The table lists defect formation energy, maximum shift of a host atom and outward shift of the neighbours for 17 point defects in crystals that contain titanium. All values were obtained from SevenNet-0 calculations in SevenNet 0.13.0.

```
crystal     crystal structure                                                defect  defect formation energy (eV)  max. shift of a host atom (Å)  mean outward shift of neighbours (Å)
Ba2YTi3O8              P4/mmm             O vacancy (site 3 of 3), cell of 27 atoms                           5.3                          0.252                                  0.22
Ti2CN                    R-3m                           N vacancy, cell of 27 atoms                           2.6                          0.102                                  0.10
TiAl3O6                    R3            Al vacancy (site 3 of 3), cell of 39 atoms                           0.3                          0.254                                  0.16
Ti3CN2                  P-3m1            Ti vacancy (site 1 of 3), cell of 47 atoms                           4.2                          0.103                                  0.06
ZrTi3Si4                   Pm     Zr-on-Ti antisite (site 2 of 3), cell of 32 atoms                           0.0                          0.091                                  0.07
SrTiO3               P6_3/mmc             O vacancy (6-fold site), cell of 29 atoms                           4.6                          0.337                                  0.09
Ti4InSbC2               P-6m2                   Ti-on-Sb antisite, cell of 32 atoms                           0.5                          0.013                                  0.00
Zr2HfTiO8                Cmm2             O vacancy (site 4 of 4), cell of 23 atoms                           5.4                          0.307                                  0.22
TiAlRu2               Heusler                   Al-on-Ru antisite, cell of 32 atoms                           0.3                          0.094                                  0.09
Ti2TaNbRu4             P4/mmm                   Ti-on-Nb antisite, cell of 32 atoms                          −1.3                          0.038                                 −0.04
Ti2N                 I4_1/amd                           N vacancy, cell of 29 atoms                           0.3                          0.033                                  0.02
ZrHfTiGeO8                I-4                   Zr-on-Ge antisite, cell of 60 atoms                          −4.1                          0.206                                  0.20
Sr2TiNbO6              P4/mmm            O vacancy (next to 2 Ti), cell of 29 atoms                           5.3                          0.231                                  0.09
ZrHf2TiO8               I-42m             O vacancy (4-fold site), cell of 23 atoms                           5.8                          0.155                                 −0.03
BaSrTi2O6                I4mm                          Ba vacancy, cell of 39 atoms                           7.8                          0.082                                  0.04
TiAl2                I4_1/amd  Al vacancy (next to 6 Al and 6 Ti), cell of 23 atoms                           1.2                          0.102                                 −0.03
Zr3Ti4N7                 C2/m             N vacancy (site 4 of 4), cell of 41 atoms                           3.1                          0.074                                  0.01
```

On average, outward shift of the neighbours is 0.12 Å for the 8 crystals that contain oxygen and 0.03 Å for the rest. The data show a tendency for maximum shift of a host atom to be larger where outward shift of the neighbours is larger. For the Zr-on-Ti antisite in ZrTi3Si4 and the O vacancy in ZrHf2TiO8, the trend is reversed: 0.07 Å against −0.03 Å in outward shift of the neighbours, but 0.091 Å against 0.155 Å in maximum shift of a host atom, so the maximum shift of a host atom of the Zr-on-Ti antisite in ZrTi3Si4 is smaller. The Zr-on-Ge antisite in ZrHfTiGeO8 and the O vacancy in SrTiO3 also deviate from this trend. Although the Zr-on-Ge antisite in ZrHfTiGeO8 has the larger outward shift of the neighbours (0.20 Å against 0.09 Å for the O vacancy in SrTiO3), its maximum shift of a host atom is smaller, at 0.206 Å compared with 0.337 Å. Defect energies are for neutral defects, with atoms exchanged with the pure elements.